The following 11 crystals of three elements were calculated with rev-vdW-DF2. The program was VASP 6.6.1. The table shows their density and volume per atom. The mean atomic mass in the table was not computed. It is fixed by the chemical formula.

| crystal | structure | density (g/cm³) | volume per atom (Å³) | mean atomic mass (u) |
|---|---|---|---|---|
| CuBS2 | Amm2 | 3.7 | 15.717 | 34.62 |
| Sc3InN4 | Pmmm | 5.4 | 11.731 | 38.21 |
| GaAlP2 | P3m1 | 3.2 | 20.614 | 39.66 |
| Al4CuPt | P4/mmm | 6.0 | 16.938 | 61.09 |
| Ti2Te2C | I4/mmm | 5.4 | 22.306 | 72.59 |
| Ge2Sb2Se5 | P3m1 | 5.8 | 24.928 | 87.07 |
| TaNb3Se8 | Imm2 | 6.8 | 22.139 | 90.95 |
| SnTeS | P3m1 | 5.6 | 27.277 | 92.79 |
| GeSn3Se4 | Cm | 5.7 | 27.127 | 93.08 |
| Mo4Te5Se3 | Pm | 7.4 | 23.481 | 104.89 |
| SnTeSe | P-3m1 | 6.5 | 27.913 | 108.43 |

Among these crystals, the volume per atom of SnTeSe is largest, namely 27.913 Å³. That of Sc3InN4 is smallest, namely 11.731 Å³. A trend is visible. Crystals with a higher mean atomic mass mostly show a larger volume per atom. Compare Mo4Te5Se3 and SnTeS. The mean atomic mass of Mo4Te5Se3 is higher, at 104.89 u against 92.79 u. Yet its volume per atom is smaller: 23.481 Å³ against 27.277 Å³.